Each of the 17 point defects in crystals that contain silicon in the table was calculated with SevenNet-l3i5 in SevenNet, and the table gives the resulting defect formation energy and maximum shift of a host atom.

```
crystal	crystal structure	defect	defect formation energy (eV)	max. shift of a host atom (Å)
Si4GeC2	R3m	Ge interstitial, cell of 43 atoms	0.984	1.807
HfSiC2	P6_3mc	Si-on-C antisite (next to 1 Hf and 3 Si), +0.8% biaxial strain in the (0001) plane, cell of 32 atoms	-1.015	0.904
SnSiO4	P-42_1m	O vacancy (3-fold site), cell of 23 atoms	3.790	0.588
Si3Ge7	R3m	Si vacancy (site 2 of 3), cell of 29 atoms	2.066	0.514
Si5Ge3	Cm	Ge vacancy (site 3 of 3), cell of 31 atoms	2.286	0.367
TiSi2	Fddd	N interstitial, +2.4% biaxial strain in the (001) plane, cell of 37 atoms	0.765	0.357
MgSiO3	R32	Mg vacancy, cell of 39 atoms	7.235	0.349
Si3Ge	C2	F interstitial, cell of 25 atoms	-2.387	0.298
Ti2SiGe	P2/m	Ge vacancy, cell of 23 atoms	1.151	0.250
Sc5Si3	P6_3/mcm	Sc vacancy (8-fold site), cell of 31 atoms	1.430	0.175
WSiC2	P6_3mc	W vacancy, cell of 31 atoms	2.601	0.171
Si4GeSn	Imm2	Sn-on-Ge antisite, cell of 30 atoms	0.512	0.147
ZnSiP2	I-42d	P-on-Zn antisite, cell of 32 atoms	2.415	0.143
ZrTi3Si8	Cm	Si vacancy (site 4 of 6), cell of 23 atoms	1.496	0.134
Co3NiSi8	Pm-3m	Si-on-Co antisite, cell of 24 atoms	2.752	0.125
Si3Ge2	R3m	Li interstitial, cell of 41 atoms	-0.108	0.102
Si	diamond	Si interstitial, cell of 55 atoms	3.514	0.064
```

The defect formation energy ranges from -2.387 eV for the F interstitial in Si3Ge to 7.235 eV for the Mg vacancy in MgSiO3. Sorting the crystals by defect formation energy does not bring any clear order into their maximum shifts of a host atom. Averaged over the 7 crystals that contain germanium, the defect formation energy is 0.643 eV, while the remaining crystals average 2.498 eV.